## Calculated shear modulus and elastic constant C12 for crystals of two elements

The table below gives the shear modulus and elastic constant C12 of 6 crystals of two elements, calculated with revPBE in SIESTA 5.4.2. The mean atomic mass follows from the formula of each crystal and was not calculated.

| crystal | shear modulus (GPa) | C12 (GPa) | mean atomic mass (u) |
|---|---|---|---|
| Li3Hg (Fm-3m) | 12.1 | 31.3 | 55 |
| ZnSe (zinc blende) | 19.2 | 36.1 | 72 |
| Mg4N (Pm-3m) | 38.9 | 42.6 | 22 |
| CdAg (WC type) | 22.9 | 59.1 | 110 |
| ZnAu (CsCl type) | 20.1 | 118.0 | 131 |
| CoSi2 (fluorite) | 63.9 | 138.4 | 38 |

Of all the crystals listed, CoSi2 has the highest shear modulus (63.9 GPa) and Li3Hg the lowest (12.1 GPa). As a rule, the crystals with a higher shear modulus also have a higher elastic constant C12, though the rule is not strict. The tendency does not hold everywhere. Take Mg4N and ZnAu: Mg4N has the higher shear modulus, 38.9 GPa against 20.1 GPa, but its elastic constant C12 of 42.6 GPa is lower than the 118.0 GPa of ZnAu.